**Volume per atom, formation energy and density for a set of crystals that contain molybdenum**

This table holds calculated volume per atom, formation energy and density for 12 crystals that contain molybdenum. The calculations used r2SCAN+rVV10 and were run in the unnamed code. The mean atomic mass needs no calculation. It is fixed by the formula.

```
crystal    structure  volume per atom (Å³)  formation energy (eV/atom)  density (g/cm³)  mean atomic mass (u)
Sr2MgMoO6       I4/m                12.174                       -2.96            5.340                  39.1
Hf2WMoO10         Cm                13.309                       -2.76            7.101                  56.9
MoO3          P4/ncc                13.336                       -2.07            4.481                  36.0
ReMoO6        P42_12                13.056                       -1.90            6.012                  47.3
ZrMoSe4        P-6m2                22.986                       -1.00            6.057                  83.8
ZrMo2CN2        Imm2                11.007                       -0.72            8.125                  53.9
PtMoSeS3          Pm                20.577                       -0.50            6.270                  77.7
MoSnSe2S2       P3m1                21.593                       -0.45            5.598                  72.8
Pt4Mo           I4/m                15.035                       -0.28           19.356                 175.3
VNi4Mo          Pmmm                11.478                       -0.13            9.203                  63.6
Nb2Cr3Mo        R-3m                14.523                        0.15            8.342                  73.0
Nb2Fe3Mo        R-3m                13.516                        0.21            9.200                  74.9
```

A larger volume per atom tends to go with a higher mean atomic mass. This is a tendency, not a strict rule. Compare MoO3 with VNi4Mo. The volume per atom is 13.336 Å³ for MoO3 and 11.478 Å³ for VNi4Mo. The mean atomic mass is 36.0 u for MoO3 and 63.6 u for VNi4Mo, so MoO3 has the lower mean atomic mass despite its larger volume per atom.